**Crystals that contain tungsten: band gaps**

We ran vdW-DF-cx in SIESTA 5.4.2 on 16 crystals that contain tungsten. What came out is the band gaps you see in the table. One thing to know: the crystal structures came from an earlier relaxation with PBE+D3(BJ). The mean atomic mass isn't a calculated result. It follows straight from the formula.

| crystal | structure | band gap (eV) | mean atomic mass (u) |
|---|---|---|---|
| WMoS4 | Cm | 0.796 | 68.01 |
| WMoS4 | C2/m | 0.791 | 68.01 |
| VWSeS3 | P3m1 | 0.000 | 68.32 |
| WMoSeS3 | Pm | 0.813 | 75.82 |
| NbWTeS3 | P-6m2 | 0.000 | 83.42 |
| WMoSe2S2 | Pm | 0.750 | 83.64 |
| VWSe4 | P-6m2 | 0.000 | 91.78 |
| HfWSe2S2 | P3m1 | 0.000 | 97.40 |
| W2TeS3 | P-3m1 | 0.271 | 98.58 |
| W2TeS3 | P3m1 | 0.466 | 98.58 |
| ReWTeS3 | P3m1 | 0.000 | 98.97 |
| W2Se3S | P3m1 | 0.828 | 106.11 |
| WMoTe3S | Cm | 0.578 | 115.77 |
| WMo3Te7Se | Pm | 0.000 | 120.32 |
| WTeSe | P-6m2 | 0.639 | 130.14 |
| WMoTe4 | Pm | 0.000 | 131.70 |

The band gap of WMoSeS3 is 0.813 eV. For W2Se3S it's 0.828 eV. Almost the same. But the mean atomic mass is 75.82 u for one and 106.11 u for the other. Compare the band gap with the mean atomic mass. There's no clear pattern in this table.